## Data for crystals that contain silver: density of states near the Fermi level and maximum zone-centre phonon frequency without LO shift

The table below lists the density of states near the Fermi level and maximum zone-centre phonon frequency without LO shift of 7 crystals that contain silver, as I calculated them with PBEsol in the unnamed code.

| crystal | DOS within 0.2 eV of the Fermi level (states/eV per atom) | max. phonon at Γ, no LO shift (cm⁻¹) |
|---|---|---|
| Ag2F (CdI2 type) | 0.124 | 257 |
| InAgAu2 (F-43m) | 0.273 | 135 |
| MgAg (CsCl type) | 0.280 | 208 |
| ZnNiAg2 (P4/mmm) | 0.285 | 215 |
| AgAu2Pd (F-43m) | 0.296 | 172 |
| Ag3Pt (I4/mmm) | 0.300 | 190 |
| Cu2AgIr (P3m1) | 0.656 | 246 |

Knowing the density of states near the Fermi level of a crystal in this table tells little about its maximum zone-centre phonon frequency without LO shift.